The longitudinal speed of sound, transverse speed of sound and mean nearest-neighbour distance of 8 crystals of space group R-3m were computed at the PBEsol level with the unnamed code. The table below collects the results.

```
crystal   longitudinal speed of sound (km/s)  transverse speed of sound (km/s)  mean nearest-neighbour distance (Å)
Y3Sc4N7                                  8.6                              5.23                                2.300
Sc3S2                                    6.6                              3.70                                2.549
Sc2PSe                                   6.4                              3.81                                2.625
V2Ir3Ru3                                 6.2                              3.50                                2.667
Nb2V3Mo                                  6.1                              2.86                                2.666
Nb2AlN                                   5.7                              2.19                                2.347
MgSn2P2                                  4.5                              2.52                                2.675
Sc4GaPt3                                 4.3                              1.98                                2.791
```

Crystals with a higher longitudinal speed of sound mostly had a higher transverse speed of sound as well. Sc3S2 was an exception when compared with Sc2PSe. Its longitudinal speed of sound was higher, 6.6 km/s against 6.4 km/s, and yet its transverse speed of sound was lower, 3.70 km/s against 3.81 km/s. The highest longitudinal speed of sound was found for Y3Sc4N7, at 8.6 km/s. The lowest longitudinal speed of sound belonged to Sc4GaPt3, at 4.3 km/s.